# Gap between filled and empty levels, change in volume per atom and distance to the site's neighbours of point defects in crystals that contain oxygen

Below, the gap between filled and empty levels, change in volume per atom and distance to the site's neighbours of 13 point defects in crystals that contain oxygen are shown. These values were obtained from r2SCAN calculations in VASP 6.6.1.

<table>
<tr><th>crystal</th><th>crystal structure</th><th>defect</th><th>gap between filled and empty levels (eV)</th><th>change in volume (%)</th><th>mean distance to neighbours (Å)</th></tr>
<tr><td>SiGe3O8</td><td>C2</td><td>16.7% Bi</td><td>0.85</td><td>8.65</td><td>2.11</td></tr>
<tr><td>CdSiSnO5</td><td>C2/c</td><td>In-doped, cell of 32 atoms</td><td>0.33</td><td>3.90</td><td>2.02</td></tr>
<tr><td>MgTiO3</td><td>R-3</td><td>16.7% N</td><td>1.35</td><td>2.63</td><td>2.11</td></tr>
<tr><td>ZrHf3O8</td><td>Pmm2</td><td>12.5% N</td><td>0.00</td><td>1.81</td><td>2.10</td></tr>
<tr><td>LaScSi2O7</td><td>C2</td><td>7.14% N</td><td>1.64</td><td>1.42</td><td>1.70</td></tr>
<tr><td>Rb2Al2As2O7</td><td>Imm2</td><td>7.14% N</td><td>1.59</td><td>1.21</td><td>1.84</td></tr>
<tr><td>Na2CO3</td><td>C2/m</td><td>25% B</td><td>0.19</td><td>1.10</td><td>1.36</td></tr>
<tr><td>Rb3NbO8</td><td>I-42m</td><td>N-doped, cell of 24 atoms</td><td>2.10</td><td>1.03</td><td>1.38</td></tr>
<tr><td>Ba2TiPbO6</td><td>Fm-3m</td><td>N-doped, cell of 30 atoms</td><td>0.00</td><td>0.73</td><td>2.11</td></tr>
<tr><td>LiNbO2</td><td>P6_3/mmc</td><td>Mg-doped, cell of 32 atoms</td><td>0.00</td><td>0.62</td><td>2.07</td></tr>
<tr><td>Ba2ZrTiO6</td><td>Fm-3m</td><td>Sb-doped, cell of 40 atoms</td><td>0.00</td><td>0.24</td><td>2.12</td></tr>
<tr><td>ZrGeO4</td><td>I4_1/a</td><td>Hf-doped, cell of 24 atoms</td><td>4.60</td><td>-0.59</td><td>2.19</td></tr>
<tr><td>HfGeSn2O8</td><td>Immm</td><td>Al-doped, cell of 24 atoms</td><td>0.00</td><td>-2.87</td><td>1.96</td></tr>
</table>

Between gap between filled and empty levels and change in volume per atom, no clear connection appears in this table.